Using CP2K with PBE, we computed the Young's modulus, elastic constant C11 and elastic constant C12 of 9 crystals that contain copper. The table gives the values.

| crystal | Young's modulus (GPa) | C11 (GPa) | C12 (GPa) |
|---|---|---|---|
| LiCuIBr (R3m) | 23 | 41.8 | 20 |
| GaCuSi (half-Heusler) | 25 | 96.3 | 78 |
| MgCuSb (half-Heusler) | 46 | 97.9 | 44 |
| LuYCu2 (Heusler) | 94 | 122.2 | 51 |
| NbCuO3 (R-3c) | 131 | 313.4 | 182 |
| CaCuO2 (P4/mmm) | 158 | 282.7 | 147 |
| CuRu (CsCl type) | 162 | 222.8 | 209 |
| Al2CuRh (P4/mmm) | 167 | 202.1 | 120 |
| Al2CuRu (P4/mmm) | 211 | 244.9 | 113 |

CuRu came out with the highest elastic constant C12, 209 GPa, while LiCuIBr had the lowest elastic constant C12, 20 GPa. There was a general trend in the table for the elastic constant C12 to be higher when the elastic constant C11 was higher. An exception to this was found in CaCuO2 compared with CuRu: 282.7 GPa against 222.8 GPa for the elastic constant C11, which is higher for CaCuO2, but 147 GPa against 209 GPa for the elastic constant C12, which is lower for CaCuO2.